**Point defects in crystals that contain selenium: defect formation energy and density of states near the Fermi level**

This table contains 8 point defects in crystals that contain selenium and their defect formation energy and density of states near the Fermi level, each calculated with PBE+D3(BJ) in GPAW 26.7.0.

| crystal | crystal structure | defect | defect formation energy (eV) | DOS within 0.4 eV of the Fermi level (states/eV per atom) |
|---|---|---|---|---|
| ScNbSe2S2 | P3m1 | S-on-Se antisite (next to 3 Sc), cell of 24 atoms | -0.2 | 0.7 |
| TiSn2Se6 | R-3 | Ti-on-Sn antisite, cell of 36 atoms | -2.3 | 0.4 |
| NbWSe2S2 | P-6m2 | S-on-Se antisite, cell of 24 atoms | -0.6 | 0.4 |
| TiSnSe4 | P-3m1 | Ti-on-Sn antisite, cell of 24 atoms | -1.8 | 0.4 |
| NbSnSeS3 | P3m1 | S vacancy (site 1 of 3), cell of 23 atoms | 1.9 | 0.3 |
| Pt3TeSe5 | P3m1 | Pt vacancy (site 2 of 3), cell of 35 atoms | 2.1 | 0.3 |
| PtSe2 | CdI2 type | Pt vacancy, cell of 26 atoms | 2.2 | 0.3 |
| TiSnSeS3 | Pm | Sn-on-Se antisite, cell of 24 atoms | 0.0 | 0.2 |

Crystals with a higher density of states near the Fermi level tend to have a lower defect formation energy. The tendency does not hold for the S-on-Se antisite in ScNbSe2S2 and the Ti-on-Sn antisite in TiSn2Se6. The density of states near the Fermi level of the S-on-Se antisite in ScNbSe2S2 is higher, 0.7 states/eV per atom against 0.4 states/eV per atom, but its defect formation energy, -0.2 eV, is higher than that of the Ti-on-Sn antisite in TiSn2Se6, -2.3 eV. Neutral defects are assumed throughout. The reference for exchanged atoms is the pure elements.